We look at 9 crystals of the CsCl type. Their lattice parameter a, electronic permittivity and minimum direct gap were calculated with PBE. The code was Quantum ESPRESSO.

| crystal | a (Å) | electronic relative permittivity | minimum direct gap (eV) |
|---|---|---|---|
| KI | 4.32 | 3.2 | 3.6 |
| RbI | 4.49 | 3.1 | 3.6 |
| LiCl | 3.28 | 3.1 | 5.2 |
| CsBr | 4.38 | 2.9 | 4.3 |
| RbF | 3.45 | 2.3 | 5.9 |
| CsAu | 4.36 | 5.0 | 1.8 |
| RbCl | 4.00 | 2.6 | 4.9 |
| CsI | 4.66 | 3.2 | 3.8 |
| TlCl | 3.89 | 5.0 | 2.2 |

Crystals with a larger minimum direct gap mostly have a lower electronic permittivity. LiCl and CsBr are one exception. The minimum direct gap of LiCl is larger (5.2 eV against 4.3 eV). But its electronic permittivity is higher (3.1 against 2.9). The largest minimum direct gap in the table belongs to RbF. The smallest belongs to CsAu.